## Selected crystals that contain cobalt and their calculated density of states near the Fermi level and degree of spin polarisation near the Fermi level

This table gives calculated values of the density of states near the Fermi level and degree of spin polarisation near the Fermi level for 13 crystals that contain cobalt. The calculations used PBE and were carried out in FLEUR. The calculations rest on crystal structures obtained beforehand by relaxation with PBEsol.

| crystal | DOS within 0.2 eV of the Fermi level (states/eV per atom) | degree of spin polarisation (%) |
|---|---|---|
| ErCoAgB2 (I-4m2) | 3.344 | 77.86 |
| FeCoB2 (Imma) | 0.575 | 30.09 |
| CoNiSn (P3m1) | 0.825 | 22.48 |
| Fe5Co2Ni3 (P2/m) | 0.950 | 39.90 |
| CoAg3 (Pmm2) | 0.961 | 71.11 |
| BaIn2CoAg (I4mm) | 0.942 | 26.73 |
| CoCu (Cm) | 0.944 | 63.57 |
| FeCoPd (Pmm2) | 0.691 | 60.93 |
| CoPt (CsCl type) | 1.615 | 83.13 |
| MnFeCo6 (P4/mmm) | 1.497 | 8.80 |
| MnFeCoSn (F-43m) | 0.789 | 70.65 |
| FeCo2Cu (P4/mmm) | 0.691 | 50.21 |
| CoRhIr2 (C2/m) | 1.123 | 9.47 |

Of all the entries, CoPt shows the highest degree of spin polarisation near the Fermi level (83.13 %), while MnFeCo6 shows the lowest degree of spin polarisation near the Fermi level (8.80 %). Within this table, the degree of spin polarisation near the Fermi level and the density of states near the Fermi level show no clear relation to each other. Calculations of this kind do not establish whether all of these crystals can be synthesized, and some of them exist only as theoretical structures.